# Crystals of space group Cm that contain phosphorus compared by band gaps

Calculations with WC, run in GPAW, supplied the band gaps of the 7 crystals of space group Cm that contain phosphorus collected in the table below. All values refer to crystal structures that were relaxed beforehand with PBEsol. The mean atomic mass shown alongside follows from the formula alone and is not a calculated result.

```
crystal      mean atomic mass (u)  band gap (eV)
Al3In5AsP7                     59           1.15
Ca2Si2P3Br3                    47           0.00
Al4GaInP6                      40           1.49
Al3Ga3PN5                      33           0.00
Al3SbAsP                       51           0.78
In3SbAsP                       95           0.00
Ga3SbAsP                       73           0.36
```

Knowing the band gap of a crystal here says little about its mean atomic mass, as the two do not follow each other in any clear way. When only one element changes, down a group of the periodic table, the band gap drops each time: Al3SbAsP 0.78 eV, Ga3SbAsP 0.36 eV, In3SbAsP 0.00 eV. A mean band gap of 0.85 eV for the 4 crystals that contain aluminium stands against 0.12 eV for all the others. As a rule, WC yields band gaps somewhat smaller than those obtained by measurement.